Crystals of four elements and their minimum direct gap, density, volume per atom and Poisson's ratio

PBE+U calculations performed in the unnamed code provide the minimum direct gap, density, volume per atom and Poisson's ratio of the 7 crystals of four elements collected here.

| crystal | structure | minimum direct gap (eV) | density (g/cm³) | volume per atom (Å³) | Poisson's ratio |
|---|---|---|---|---|---|
| GaInCu2O4 | P-3m1 | 1.476 | 6.055 | 12.88 | 0.36 |
| ScGaCu2O4 | P-3m1 | 2.070 | 5.156 | 12.31 | 0.35 |
| La2TiPbO6 | R-3 | 2.365 | 6.753 | 15.46 | 0.30 |
| AlGaCu2O4 | P-3m1 | 2.694 | 5.467 | 10.93 | 0.32 |
| La2ZrPbO6 | R-3 | 2.764 | 6.647 | 16.79 | 0.29 |
| La2HfPbO6 | R-3 | 2.781 | 7.567 | 16.67 | 0.29 |
| La2SnPbO6 | R-3 | 2.997 | 7.011 | 16.57 | 0.30 |

The 4 crystals that contain lead have a mean Poisson's ratio of 0.29, compared with 0.34 for the others. Poisson's ratio and volume per atom are negatively correlated in this set: crystals whose Poisson's ratio is higher mostly have a smaller volume per atom. One exception concerns GaInCu2O4 and AlGaCu2O4. The Poisson's ratio is higher for GaInCu2O4 (0.36) than for AlGaCu2O4 (0.32), whereas the volume per atom is larger for GaInCu2O4 (12.88 Å³) than for AlGaCu2O4 (10.93 Å³).